# A survey of crystals of four elements by calculated band gaps

For 11 crystals of four elements, the band gaps listed here were calculated with sX-LDA, using VASP. All structures had first been relaxed with r2SCAN. Only the mean atomic mass was not calculated, since it follows directly from the formula.

| crystal | structure | band gap (eV) | mean atomic mass (u) |
|---|---|---|---|
| PdPt3Te5Se3 | R3 | 0.00 | 130.55 |
| Cd3TeSeS | Imm2 | 1.01 | 95.98 |
| Al2CuAgTe4 | P1 | 0.49 | 91.97 |
| ZnCu2GeSe4 | Aem2 | 0.88 | 72.62 |
| Zn3TeSeS | Imm2 | 1.85 | 72.46 |
| Li3TaSe3S | R3m | 3.15 | 58.84 |
| AlGa2In2P5 | R3m | 1.29 | 55.09 |
| InB2SbP2 | P3m1 | 0.00 | 53.36 |
| LiTiAlPd | F-43m | 0.54 | 47.05 |
| GaB2SbP2 | P3m1 | 0.55 | 45.84 |
| B3SbAsP | Imm2 | 0.88 | 43.35 |

Averaged over the 3 crystals that contain sulfur, the band gap comes to 2.00 eV, while the others average 0.58 eV. Across these crystals, the mean atomic mass does not follow the band gap in any evident way.